For this table we took 16 crystals that contain caesium and ran G0W0@PBE calculations in VASP to get their minimum direct gaps. We did not relax the structures in these runs. That had been done beforehand with PBE. The mean atomic mass column came from the formulas, not from the calculations.

| crystal | minimum direct gap (eV) | mean atomic mass (u) |
|---|---|---|
| CsI (CsCl type) | 5.80 | 129.9 |
| CsRbHfF6 (P3m1) | 10.31 | 56.8 |
| Cs3IBr2 (P-6m2) | 5.98 | 114.2 |
| CsClO4 (F-43m) | 8.54 | 38.7 |
| Cs2TiF6 (P-3m1) | 8.83 | 47.5 |
| Cs2SiF6 (Fm-3m) | 10.68 | 45.3 |
| Cs2LiYCl6 (Fm-3m) | 7.82 | 57.4 |
| CsRbClF (P4mm) | 7.68 | 68.2 |
| CsNaF2 (P4/mmm) | 7.43 | 48.5 |
| Cs2Se (P2_1/c) | 3.03 | 114.9 |
| CsCl (CsCl type) | 7.47 | 84.2 |
| Cs2PtCl6 (Fm-3m) | 4.49 | 74.8 |
| Cs2NaInF6 (Fm-3m) | 8.75 | 51.8 |
| CsLiMoO4 (F-43m) | 6.41 | 42.8 |
| CsAu3PCl (P3m1) | 1.13 | 131.7 |
| Cs6IBrO2 (P4/mmm) | 1.10 | 103.6 |

Cs2SiF6 stood out with the largest minimum direct gap of the set, 10.68 eV, and Cs6IBrO2 with the smallest minimum direct gap, 1.10 eV. Crystals whose minimum direct gap was larger usually had a mean atomic mass that was lower, with some exceptions. One exception was CsRbHfF6 against CsLiMoO4. CsRbHfF6 had the larger minimum direct gap (10.31 eV against 6.41 eV), yet its mean atomic mass was higher, 56.8 u against 42.8 u. We saw the same thing again with CsI and Cs6IBrO2. Of the two, CsI had the larger minimum direct gap (5.80 eV versus 1.10 eV), and still it had the higher mean atomic mass, 129.9 u versus 103.6 u. Among the 6 crystals that contain fluorine, the average minimum direct gap was 8.95 eV, against 5.18 eV among all the others.